**Table of maximum shift of a host atom and gap between filled and empty levels: aluminium vacancies in crystals that contain nitrogen**

Below are the maximum shift of a host atom and gap between filled and empty levels of 8 aluminium vacancies in crystals that contain nitrogen, as calculated using r2SCAN in VASP.

```
crystal,crystal structure,defect,max. shift of a host atom (Å),gap between filled and empty levels (eV)
Al6P5N,P31m,"Al vacancy (site 3 of 3), cell of 35 atoms",0.997,0.0
ScAl2InN4,P3m1,"Al vacancy (site 2 of 2), cell of 31 atoms",0.352,0.6
Al2Ga3N5,R3m,"Al vacancy (site 2 of 2), cell of 39 atoms",0.273,0.5
AlN,zinc blende,"Al vacancy, cell of 53 atoms",0.204,0.3
Al3Ga2InN6,Cm,"Al vacancy (site 1 of 3), cell of 35 atoms",0.309,0.3
ScAlN2,R3m,"Al vacancy, cell of 27 atoms",0.468,1.0
AlIn2N3,P3m1,"Al vacancy (site 1 of 2), cell of 35 atoms",0.627,0.0
Al6PN5,Cm,"Al vacancy (site 2 of 6), cell of 35 atoms",0.545,0.8
```

The gap between filled and empty levels and the maximum shift of a host atom do not appear to be related in any consistent way here.